### Calculated density and elastic constant C13: crystals of three elements

Calculated density and elastic constant C13 are given here for 10 crystals of three elements. The method is PBEsol+D3(BJ), and the program is GPAW.

```
crystal  structure  density (g/cm³)  C13 (GPa)
Hg2SeS       P-4m2            8.028       56.2
GaInSe2     P4/mmm            6.598       47.3
TlCuS2       P-4m2            6.521       66.1
B2SbAs       P-4m2            5.954       72.0
Cd2SeS       P-4m2            5.471       56.5
CsSnAs      P6_3mc            5.460       19.6
MgZnSe2      P-6m2            4.601       36.3
B2AsP        P-4m2            4.309       82.5
GaBP2         P3m1            3.821       47.6
Al3AsP2       P3m1            2.899       47.8
```

The density does not follow the elastic constant C13 in any clear way here. Of the crystals in the table, B2AsP has the highest elastic constant C13, at 82.5 GPa. The lowest elastic constant C13 belongs to CsSnAs, at 19.6 GPa.